**Computed lattice parameter a and density for crystals of space group Cmmm that contain oxygen**

For 13 crystals of space group Cmmm that contain oxygen, we calculate the lattice parameter a and density with PET-OMAD-S+D3(BJ), running the calculations in UPET, and collect the results in the table below. The mean atomic mass does not come from the calculations. It follows directly from the chemical formula.

| crystal | a (Å) | density (g/cm³) | mean atomic mass (u) |
|---|---|---|---|
| Mg7ZnO8 | 5.9257 | 4.105 | 23 |
| Mg3ZnO4 | 5.9308 | 4.545 | 25 |
| Si3GeO8 | 5.9584 | 4.850 | 24 |
| SiGeO4 | 6.0349 | 5.358 | 27 |
| HfSiO4 | 6.2963 | 7.501 | 45 |
| HfGe3O8 | 6.3088 | 7.221 | 44 |
| ZrSiO4 | 6.3326 | 5.003 | 31 |
| GeSnO4 | 6.4178 | 6.645 | 43 |
| SiTeO4 | 6.6389 | 5.535 | 37 |
| TaAsO4 | 6.7064 | 7.459 | 53 |
| HfSn3O8 | 6.7168 | 7.587 | 55 |
| HfSnO4 | 6.7324 | 8.233 | 60 |
| Zr3HfO8 | 6.8085 | 6.448 | 48 |

No crystal here has a lattice parameter a above that of Zr3HfO8, 6.8085 Å, and none falls below that of Mg7ZnO8, 5.9257 Å. Crystals with a larger lattice parameter a mostly have a higher mean atomic mass as well.

The trend does not hold for SiTeO4 and HfSiO4. The lattice parameter a of SiTeO4 (6.6389 Å) exceeds that of HfSiO4 (6.2963 Å), while the mean atomic mass of SiTeO4 (37 u) is lower than the 45 u of HfSiO4. Zr3HfO8 and HfSn3O8 break the pattern too. Zr3HfO8 has the larger lattice parameter a, 6.8085 Å against 6.7168 Å, yet its mean atomic mass of 48 u is lower than the 55 u of HfSn3O8. Among the crystals, 5 contain hafnium. Their mean lattice parameter a is 6.5726 Å, against 6.2432 Å for all the others.